# Maximum shift of a host atom and outward shift of the neighbours across point defects in crystals that contain aluminium, computed values

For 10 point defects in crystals that contain aluminium we computed the maximum shift of a host atom and outward shift of the neighbours with SevenNet-l3i5 in SevenNet, and the results are collected in the table.

| crystal | crystal structure | defect | max. shift of a host atom (Å) | mean outward shift of neighbours (Å) |
|---|---|---|---|---|
| AlGaSbP | R3m | P vacancy, cell of 27 atoms | 1.640 | -0.43 |
| Al4SbAs3 | Amm2 | Al vacancy (next to 3 As and 1 Sb), cell of 31 atoms | 0.502 | -0.22 |
| GaAl3N4 | P-42m | Al vacancy (site 1 of 2), −3% biaxial strain in the (001) plane, cell of 31 atoms | 0.175 | 0.17 |
| Al2Ga4InSb7 | R3m | In-on-Ga antisite (site 4 of 4), cell of 42 atoms | 0.147 | 0.14 |
| AlGa4Sb5 | Imm2 | Al-on-Ga antisite (site 1 of 2), cell of 30 atoms | 0.019 | 0.02 |
| Al2O3 | R-3c | O vacancy, cell of 39 atoms | 0.266 | -0.10 |
| Ta3AlC2 | P6_3/mmc | C-on-Al antisite, cell of 48 atoms | 0.159 | -0.06 |
| AlInCdO4 | R3m | Al-on-In antisite, cell of 28 atoms | 0.198 | -0.19 |
| ZnAl2O4 | spinel | O vacancy, cell of 27 atoms | 0.609 | -0.15 |
| Al3Sb2As | P3m1 | Al-on-Sb antisite (site 1 of 4), cell of 48 atoms | 0.053 | -0.03 |

The P vacancy in AlGaSbP has the largest maximum shift of a host atom in the table, at 1.640 Å, and the Al-on-Ga antisite in AlGa4Sb5 has the smallest maximum shift of a host atom, at 0.019 Å. If you compare two crystals from the table, the one with the larger maximum shift of a host atom usually has the smaller outward shift of the neighbours. An example that breaks the trend is the Al vacancy in GaAl3N4, which has a larger maximum shift of a host atom than the Al-on-Sb antisite in Al3Sb2As (0.175 Å and 0.053 Å) but an outward shift of the neighbours that is larger (0.17 Å and -0.03 Å).